## Results for sheets that contain sulfur: band gap, mean nearest-neighbour distance and density of states near the Fermi level

Listed below are 8 sheets that contain sulfur together with their band gap, mean nearest-neighbour distance and density of states near the Fermi level, as calculated with r2SCAN+D3(BJ) using GPAW 26.7.0.

| crystal | form | band gap (eV) | mean nearest-neighbour distance (Å) | DOS within 0.2 eV of the Fermi level (states/eV per atom) |
|---|---|---|---|---|
| TiTaSnS6 | single layer | 0.00 | 2.420 | 0.2 |
| SnTeS | 2 layers | 0.00 | 2.724 | 0.2 |
| TaSnS4 | single layer | 0.00 | 2.487 | 0.4 |
| GaIn2SeS3 | 2 layers | 0.00 | 2.458 | 0.4 |
| TaS2 | 3 layers | 0.00 | 2.467 | 0.5 |
| PdPtTeS | 3 layers | 0.00 | 2.464 | 0.5 |
| NbWTe2S2 | single layer | 0.00 | 2.523 | 0.6 |
| VS2 | 4 layers | 0.00 | 2.341 | 0.7 |

Among these crystals, SnTeS has the largest mean nearest-neighbour distance, at 2.724 Å, and VS2 the smallest, at 2.341 Å. Knowing the mean nearest-neighbour distance of a crystal in this table gives no clear indication of its density of states near the Fermi level.